Computed volume per atom, density, band gap and formation energy for crystals of space group Cmcm that contain fluorine

The following table contains calculated values of the volume per atom, density, band gap and formation energy for 9 crystals of space group Cmcm that contain fluorine. The calculations were performed in VASP with r2SCAN.

| crystal | volume per atom (Å³) | density (g/cm³) | band gap (eV) | formation energy (eV/atom) |
|---|---|---|---|---|
| BaAsF | 24.0 | 5.3 | 0.00 | -2.6144 |
| K2TeOF4 | 17.3 | 3.6 | 5.44 | -2.4790 |
| K2WOF4 | 17.1 | 4.3 | 1.07 | -2.5052 |
| K2SeOF4 | 16.1 | 3.2 | 5.62 | -2.2991 |
| LaCN2F | 13.2 | 5.0 | 3.13 | -1.9625 |
| NaGaF4 | 13.0 | 3.6 | 5.94 | -2.9712 |
| BiCN2F | 12.8 | 6.9 | 1.79 | -0.5854 |
| NaAlF4 | 11.7 | 3.0 | 7.76 | -3.6426 |
| NaBF4 | 11.4 | 2.7 | 9.20 | -3.1715 |

The data indicate that density and band gap tend to move in opposite directions. A higher density is mostly accompanied by a smaller band gap. The tendency is not followed by LaCN2F and K2WOF4. Here LaCN2F has the higher density, 5.0 g/cm³ compared with 4.3 g/cm³, while its band gap of 3.13 eV is larger than the value of 1.07 eV for K2WOF4.

Of the crystals in the table, NaBF4 has the largest band gap, at 9.20 eV, and BaAsF has the smallest, at 0.00 eV. Averaged over the 3 crystals that contain sodium, the band gap is 7.63 eV. For the others, the average is 2.84 eV.